Calculated density of states near the Fermi level, maximum shift of a host atom and outward shift of the neighbours of point defects in crystals that contain indium

Listed here are 11 point defects in crystals that contain indium together with their density of states near the Fermi level, maximum shift of a host atom and outward shift of the neighbours, as calculated in VASP 6.6.1 at the PBEsol level.

```
crystal     crystal structure                                                       defect  DOS within 0.4 eV of the Fermi level (states/eV per atom)  max. shift of a host atom (Å)  mean outward shift of neighbours (Å)
InBP2                     R3m                            P-on-B antisite, cell of 28 atoms                                                      0.155                            0.4                                   0.3
Ga2InBi2Sb               P3m1                          Bi-on-In antisite, cell of 24 atoms                                                      0.168                            0.2                                   0.2
Ga2InSbAs2               P3m1  In-on-As antisite (next to 1 Ga and 3 In), cell of 24 atoms                                                      0.169                            0.3                                   0.1
InBSbN                    R3m                          Sb-on-In antisite, cell of 28 atoms                                                      0.184                            0.2                                   0.2
Sc2InBiN4              P4/mmm          N vacancy (next to 2 In and 4 Sc), cell of 31 atoms                                                      0.241                            0.2                                   0.0
AlInSbN                  P3m1                          Sb-on-Al antisite, cell of 36 atoms                                                      0.269                            0.3                                  -0.1
InAgSe2                P4/nmm                          In-on-Ag antisite, cell of 32 atoms                                                      0.283                            0.1                                   0.0
Li2InAg                 F-43m                          Li-on-In antisite, cell of 32 atoms                                                      0.316                            0.1                                   0.0
InAg5SnSb                Pmm2                          Sn-on-In antisite, cell of 32 atoms                                                      0.322                            0.1                                   0.0
InAgTeS                   R3m                           Ag-on-S antisite, cell of 28 atoms                                                      0.377                            0.2                                   0.1
In2AuSb2                  P-1                          Au-on-In antisite, cell of 30 atoms                                                      0.391                            0.4                                  -0.1
```

Where the outward shift of the neighbours is larger, the density of states near the Fermi level is usually lower, although the relation is not strict. The Ag-on-S antisite in InAgTeS does not follow this pattern: its outward shift of the neighbours is larger than that of the Sb-on-Al antisite in AlInSbN (0.1 Å against -0.1 Å), yet its density of states near the Fermi level is higher (0.377 states/eV per atom against 0.269 states/eV per atom). The density of states near the Fermi level is highest for the Au-on-In antisite in In2AuSb2, at 0.391 states/eV per atom, and lowest for the P-on-B antisite in InBP2, at 0.155 states/eV per atom.